# The ionisation energy, electron affinity and minimum direct gap of films that contain scandium from calculation

We calculated the ionisation energy, electron affinity and minimum direct gap of 8 films that contain scandium with HSE06 in VASP 6.6.1. The table collects the results. All crystal structures were relaxed beforehand with PBEsol.

```
crystal,crystal structure,film,ionisation energy (eV),electron affinity (eV),minimum direct gap (eV)
YScInN3(001),–,"10 Å, Y at the surface",3.3,1.94,1.31
ScPdSb(110),half-Heusler,11.1 Å,4.0,3.70,0.31
ScAlN2(010),C2/m,7.6 Å,4.4,2.60,1.92
Sc2InCu3O6(11-20),–,"10 Å, In at the surface",5.0,2.95,2.10
Sc2Ge2Te3Se2(010),Cm,8.5 Å,5.2,3.51,1.68
ScGa2InN4(11-20),P3m1,8.4 Å,5.5,3.15,2.43
Sc2AlCu3O6(11-20),–,"10 Å, Al at the surface",6.0,2.38,3.62
ScZnAlO4(11-20),R3m,8.0 Å,7.0,2.23,4.86
```

The crystals with a larger minimum direct gap mostly also have a higher ionisation energy. YScInN3(001) runs against this tendency: its minimum direct gap is larger than that of ScPdSb(110) (1.31 eV vs. 0.31 eV), but its ionisation energy is lower (3.3 eV vs. 4.0 eV).